### Films with (110) faces: electron affinity, minimum direct gap and ionisation energy

The table listed the electron affinity, minimum direct gap and ionisation energy of 9 films with (110) faces, calculated with optB86b-vdW in VASP 6.6.1. The crystal structures had been relaxed beforehand with PBE.

| crystal | crystal structure | film | electron affinity (eV) | minimum direct gap (eV) | ionisation energy (eV) |
|---|---|---|---|---|---|
| In2Ge2O7(110) | C2/m | 5.3 Å | 6.07 | 1.636 | 7.593 |
| ZnGeP2(110) | I-42d | 9.7 Å | 4.73 | 1.079 | 5.478 |
| CuCl(110) | zinc blende | 9.6 Å | 4.31 | 1.095 | 5.408 |
| GaCuSe2(110) | I-42d | 10.1 Å | 4.46 | 0.862 | 5.323 |
| InP(110) | zinc blende | 12.6 Å | 4.38 | 0.934 | 5.312 |
| KI(110) | CsCl type | 15.4 Å | 2.21 | 2.934 | 5.145 |
| ZnGeAs2(110) | I-42d | 10.2 Å | 4.68 | 0.611 | 5.084 |
| SiGeSn2(110) | Imm2 | 12.4 Å, H-capped | 4.22 | 0.551 | 4.774 |
| SiGe(110) | zinc blende | 21.8 Å, H-capped | 3.76 | 0.856 | 4.582 |

The ionisation energy ranged from 4.582 eV for SiGe(110) to 7.593 eV for In2Ge2O7(110). Crystals with a larger electron affinity tended to have a higher ionisation energy as well. The tendency did not hold for ZnGeAs2(110) and CuCl(110). With a larger electron affinity (4.68 eV against 4.31 eV), ZnGeAs2(110) nevertheless had the lower ionisation energy of the two (5.084 eV against 5.408 eV). Another exception was found for SiGeSn2(110) and KI(110). Although SiGeSn2(110) had the larger electron affinity, at 4.22 eV compared with 2.21 eV for KI(110), its ionisation energy (4.774 eV) was lower than that of KI(110) (5.145 eV).